Using the unnamed code with PBE, we computed the mean nearest-neighbour distance and Debye temperature of 15 crystals that contain indium. The table gives the values.

| crystal | mean nearest-neighbour distance (Å) | elastic Debye temperature (K) |
|---|---|---|
| In2AsO5 (P-1) | 1.888 | 359 |
| ScAl2InO6 (R3) | 1.939 | 665 |
| LaInCu2O4 (C2/m) | 1.945 | 285 |
| Al3GaIn4O12 (R3) | 1.963 | 562 |
| In2CO (P3m1) | 2.211 | 301 |
| GaInS3 (R3c) | 2.437 | 240 |
| AlInCu2Se4 (I-4) | 2.465 | 254 |
| GaIn3As2P2 (Fmm2) | 2.503 | 279 |
| In8TeSeS6 (Cm) | 2.581 | 179 |
| AlInPt5 (P4/mmm) | 2.615 | 246 |
| AlIn2Sb2P (P3m1) | 2.649 | 239 |
| Ga3InSb4 (Amm2) | 2.714 | 225 |
| InAuSb2 (R3m) | 2.748 | 76 |
| InAuSn2 (P-3m1) | 2.923 | 131 |
| ScIn3 (Cu3Au type) | 3.210 | 206 |

The Debye temperature was highest for ScAl2InO6 (665 K) and lowest for InAuSb2 (76 K). There was a general trend in the table for the mean nearest-neighbour distance to be smaller when the Debye temperature was higher. The trend did not hold for GaIn3As2P2 and GaInS3: GaIn3As2P2 had the higher Debye temperature (279 K, against 240 K for GaInS3), but its mean nearest-neighbour distance, 2.503 Å, was larger than that of GaInS3, 2.437 Å.